### Data set: band gap and mean nearest-neighbour distance of crystals of space group P-4m2

The table below gives calculated band gap and mean nearest-neighbour distance for 7 crystals of space group P-4m2, obtained with mBEEF as implemented in VASP 6.6.1. Mean atomic masses are included for reference and are derived from the formulae, not from the calculations.

```
crystal	mean atomic mass (u)	band gap (eV)	mean nearest-neighbour distance (Å)
ZnCdTe2	108.2	1.30	2.711
Ti2MnAl2FePd2	59.2	0.00	2.600
Ge3Sn	84.1	0.00	2.541
MgZnSe2	61.9	2.66	2.508
Mg2SeS	39.9	3.95	2.487
Al2AsP	40.0	1.80	2.397
Al2TeC	48.4	0.00	2.180
```

- At 2.711 Å, the mean nearest-neighbour distance of ZnCdTe2 is the largest in the table, whereas that of Al2TeC, at 2.180 Å, is the smallest.
- On the whole, mean atomic mass and mean nearest-neighbour distance rise together: where the mean atomic mass is higher, the mean nearest-neighbour distance tends to be larger as well.
- One counter-example is Al2TeC, whose mean atomic mass of 48.4 u is higher than the 39.9 u of Mg2SeS. Even so, its mean nearest-neighbour distance is smaller, at 2.180 Å compared with 2.487 Å.